# Results for crystals that contain germanium: elastic constant C11, density and elastic constant C13

The table below lists the elastic constant C11, density and elastic constant C13 of 12 crystals that contain germanium, calculated with PET-OMAD-S in UPET 0.3.1.

| crystal | structure | C11 (GPa) | density (g/cm³) | C13 (GPa) |
|---|---|---|---|---|
| CsGeI3 | R3m | 27 | 4.8 | 8.63 |
| Y2InPdGe4 | P4/mmm | 107 | 7.4 | 60.38 |
| MgGeAs2 | I-42d | 82 | 4.2 | 43.42 |
| Si5Ge2SnC4 | P3m1 | 200 | 4.4 | 85.97 |
| Si2Ge2PbC | P3m1 | 114 | 6.4 | 34.53 |
| MgGeO3 | R-3 | 348 | 4.9 | 87.26 |
| CaRh2Ge2 | I4/mmm | 177 | 7.4 | 76.34 |
| Ge6SeS5 | P-3m1 | 117 | 4.8 | 56.04 |
| CaGe2 | CdI2 type | 101 | 4.6 | 34.74 |
| ZrGeN2 | P-6m2 | 74 | 6.5 | 39.64 |
| HfSiGe2 | P-4m2 | 78 | 6.1 | 75.46 |
| Si3GeC2 | P3m1 | 220 | 3.9 | 114.50 |

If the crystals are compared in pairs, the one with the higher elastic constant C11 usually also has the higher elastic constant C13. The trend does not hold everywhere. Compare Si2Ge2PbC and HfSiGe2, with an elastic constant C11 of 114 GPa and 78 GPa respectively. Although Si2Ge2PbC has the higher elastic constant C11, its elastic constant C13 of 34.53 GPa is lower than the 75.46 GPa found for HfSiGe2.

Whether all of these crystals can be made is not something this type of calculation can answer, and some exist only on paper.